The following table holds calculated values. It gives the formation energy and minimum direct gap for 16 crystals of four elements. The calculations used r2SCAN in the unnamed plane-wave code.

```
crystal     structure  formation energy (eV/atom)  minimum direct gap (eV)
Sr2HfSiO6       Fm-3m                       -3.38                     4.91
BaSrHf2O6        Pmm2                       -3.64                     4.45
ZrTiZn2O6          R3                       -2.71                     3.63
ScAlBN3          P3m1                       -1.08                     3.16
HfTiGe2O6        I4mm                       -2.36                     3.08
LiHf2BiO6      P4/mmm                       -2.69                     2.99
Na2TaNbO6         R-3                       -2.81                     2.84
Ba3ZrSn2O9     P4/mmm                       -2.85                     2.56
HfTi2Pb3O9       Cmmm                       -2.59                     2.50
Sr3HfTi2O9     P4/mmm                       -3.49                     2.47
Mg2AlAgTe4      I-42m                       -0.75                     2.31
Al2GaInN4          Pm                       -0.93                     2.11
Mg2ZnHg3O6       C2/m                       -1.45                     2.11
MgCd3Se2S2       P3m1                       -0.99                     1.41
Al2GaInSb4       Pmm2                       -0.24                     0.92
AlGaAu2S4         I-4                       -0.60                     0.84
```

No crystal in the table has a formation energy above that of Al2GaInSb4, which is -0.24 eV/atom. None has a formation energy below that of BaSrHf2O6, which is -3.64 eV/atom. Crystals with a larger minimum direct gap mostly have a lower formation energy. ScAlBN3 and Sr3HfTi2O9 form an exception. ScAlBN3 has the larger minimum direct gap of the two, with 3.16 eV against 2.47 eV. Its formation energy, however, is higher, with -1.08 eV/atom against -3.49 eV/atom. Another counterexample involves HfTiGe2O6 and Ba3ZrSn2O9. Of the two, HfTiGe2O6 has the larger minimum direct gap: 3.08 eV, while Ba3ZrSn2O9 has 2.56 eV. Still, HfTiGe2O6 has a formation energy of -2.36 eV/atom, which is higher than the -2.85 eV/atom of Ba3ZrSn2O9. The mean formation energy is -2.80 eV/atom for the 10 crystals that contain oxygen. It is -0.77 eV/atom for all other crystals.